### Distance to the site's neighbours, maximum gap near the Fermi level and change in volume per atom in a set of point defects in crystals that contain arsenic

Using CP2K 2026.2 at the PBE level, I obtained the distance to the site's neighbours, maximum gap near the Fermi level and change in volume per atom for 8 point defects in crystals that contain arsenic, as tabulated below.

```
crystal      crystal structure                                                                defect  mean distance to neighbours (Å)  max. gap near the Fermi level (eV)  change in volume (%)
Al2AsP                    P3m1                                             C-doped, cell of 48 atoms                            2.044                                 1.2                -2.240
TiCdAsP                    R3m                                                               12.5% O                            2.548                                 0.6                -0.836
Ca2AsCl                   P3m1  Sc-doped, +1.5% biaxial strain in the (0001) plane, cell of 36 atoms                            2.866                                 1.7                -0.549
Ca3SbAs                   Pmm2                       5.56% La, −1% biaxial strain in the (001) plane                            3.339                                 0.6                 0.126
Al3SbAs2                 I-4m2                                            Sn-doped, cell of 30 atoms                            2.644                                 0.9                 0.203
AlIn2AsP2                I-4m2                                            Ge-doped, cell of 30 atoms                            2.621                                 0.5                 0.215
Al3GaSbAs2P                 Pm                                            Mg-doped, cell of 32 atoms                            2.643                                 0.2                 0.536
Al4Sb3As                  Amm2                                            Pb-doped, cell of 32 atoms                            2.914                                 0.3                 2.115
```

I find the largest maximum gap near the Fermi level for Sc-doped Ca2AsCl and the smallest for Mg-doped Al3GaSbAs2P, at 1.7 eV and 0.2 eV respectively. Across the table, the maximum gap near the Fermi level and the change in volume per atom broadly move in opposite directions. An exception is found for Sn-doped Al3SbAs2 and TiCdAsP with 12.5% O: the maximum gap near the Fermi level of Sn-doped Al3SbAs2 is larger (0.9 eV against 0.6 eV), yet its change in volume per atom is larger (0.203 % against -0.836 %). Among the crystals, 4 contain antimony. Their mean maximum gap near the Fermi level is 0.5 eV, compared with 1.0 eV for the others.